Maximum shift of a host atom, outward shift of the neighbours and gap between filled and empty levels for a set of selenium vacancies in crystals that contain selenium

This table lists the maximum shift of a host atom, outward shift of the neighbours and gap between filled and empty levels of 9 selenium vacancies in crystals that contain selenium, which I calculated with PBE+D3(BJ) in VASP 6.6.1.

```
crystal,crystal structure,defect,max. shift of a host atom (Å),mean outward shift of neighbours (Å),gap between filled and empty levels (eV)
Sn4Se3S5,Pm,"Se vacancy (site 1 of 3), cell of 23 atoms",0.6,0.017,0.154
GeSn3Se8,P2/m,"Se vacancy (site 2 of 4), cell of 23 atoms",0.4,0.110,0.179
Al2TeSe,R3m,"Se vacancy, cell of 27 atoms",0.3,-0.304,0.607
Se,P3_221,"Se vacancy, cell of 26 atoms",0.3,-0.233,0.000
Bi4Se3,R-3m,"Se vacancy (6-fold site), cell of 27 atoms",0.1,-0.112,0.043
W4TeSe7,Cm,"Se vacancy (site 3 of 7), cell of 23 atoms",0.1,-0.078,0.439
WMoSe4,P-3m1,"Se vacancy (site 2 of 4), cell of 35 atoms",0.1,-0.079,0.698
W3MoSe5S3,P3m1,"Se vacancy (site 5 of 5), cell of 35 atoms",0.1,-0.059,0.110
Mo4TeSe4S3,Cm,"Se vacancy (site 4 of 4), cell of 23 atoms",0.0,-0.038,0.087
```

The maximum shift of a host atom and the outward shift of the neighbours appear unrelated in this set of crystals. The outward shift of the neighbours is largest for the Se vacancy in GeSn3Se8, at 0.110 Å, and smallest for the Se vacancy in Al2TeSe, at -0.304 Å.